Density, mean nearest-neighbour distance and lattice parameter c for a set of crystals of space group P4/mmm

Using Quantum ESPRESSO with PBE+D2, density, mean nearest-neighbour distance and lattice parameter c were computed for 8 crystals of space group P4/mmm, and these values make up the table below.

```
crystal  density (g/cm³)  mean nearest-neighbour distance (Å)  c (Å)
Mg2TeSe             4.51                               2.8540  5.708
ScTiCu2             5.74                               2.6981  6.341
LiAsSe2             5.13                               2.6436  5.287
YInN2               6.96                               2.3998  4.800
YScN2               5.16                               2.3472  4.694
YAlN2               4.90                               2.2909  4.582
ScAlN2              4.11                               2.1584  4.338
V2CN                6.06                               2.0608  4.124
```

The mean nearest-neighbour distance ranges from 2.0608 Å for V2CN up to 2.8540 Å for Mg2TeSe. Lattice parameter c and mean nearest-neighbour distance tend to move together here, a larger lattice parameter c mostly coming with a larger mean nearest-neighbour distance. Compare ScTiCu2 with Mg2TeSe. With 6.341 Å against 5.708 Å, ScTiCu2 has the larger lattice parameter c, and still its mean nearest-neighbour distance is smaller: 2.6981 Å against 2.8540 Å.